# Single layers: computed minimum direct gap, ionisation energy and electron affinity

This table lists the minimum direct gap, ionisation energy and electron affinity of 15 single layers. All values were calculated with r2SCAN+D4 in VASP 6.6.1. The structures used here come from an earlier relaxation with r2SCAN+D3(BJ).

| crystal | minimum direct gap (eV) | ionisation energy (eV) | electron affinity (eV) |
|---|---|---|---|
| MgCdH4O4 | 3.3 | 4.4 | 1.193 |
| As | 1.1 | 4.9 | 3.848 |
| In2Te5 | 1.6 | 5.2 | 3.853 |
| Sb2Se3 | 1.0 | 5.6 | 4.789 |
| BiSbTeSe2 | 1.3 | 5.8 | 4.650 |
| Bi2TeSe2 | 1.7 | 6.2 | 4.687 |
| InTeI | 2.4 | 6.4 | 4.045 |
| HgI2 | 2.2 | 6.4 | 4.185 |
| AgNO2 | 2.1 | 6.5 | 5.113 |
| CdI2 | 3.1 | 6.6 | 3.736 |
| SbBr3 | 3.5 | 7.1 | 3.792 |
| In2S3 | 1.6 | 7.2 | 5.753 |
| Cd3Br4Cl2 | 4.2 | 7.7 | 3.625 |
| AlClO | 7.2 | 8.2 | 1.260 |
| TeSeO6 | 3.4 | 9.6 | 6.376 |

- In most cases a higher ionisation energy goes with a larger minimum direct gap.
- The tendency does not always hold. For In2S3 the ionisation energy is 7.2 eV, for MgCdH4O4 it is 4.4 eV. The minimum direct gap of In2S3 is 1.6 eV, which is smaller than the 3.3 eV of MgCdH4O4.
- The ionisation energy spans a range from 4.4 eV for MgCdH4O4 to 9.6 eV for TeSeO6.